The table lists 14 crystals of space group I-4m2 with their band gaps. We calculated these values with r2SCAN+D3(BJ), using VASP 6.6.1. Before computing these properties, we relaxed each structure with PBE. Unlike the other columns, the mean atomic mass comes from the formula.

```
crystal    band gap (eV)  mean atomic mass (u)
Ge3SnPb2           0.000                125.17
CdHg4Se5           0.000                130.96
GeSn3C2            0.000                 75.46
Al2B3Sb5           0.241                 69.52
Al2In3Sb5          0.525                100.72
Al2Ga3Sb5          0.610                 87.19
Ga3As2P            1.046                 65.00
Si2C3              1.504                 18.44
ZnCd2S3            1.710                 64.40
Al3As2P            1.831                 43.63
Al3AsP2            1.859                 36.30
RbKSeBr6           1.970                 75.88
GeO2               4.247                 34.88
CO2                8.333                 14.67
```

The 3 crystals that contain carbon have a mean band gap of 3.279 eV. The remaining crystals average 1.276 eV. We observe an inverse trend between the mean atomic mass and the band gap. Exceptions may occur. An exception appears for RbKSeBr6 and Si2C3. Their mean atomic masses are 75.88 u and 18.44 u, so the mean atomic mass of RbKSeBr6 is higher. Their band gaps are 1.970 eV and 1.504 eV, so the band gap of RbKSeBr6 is larger.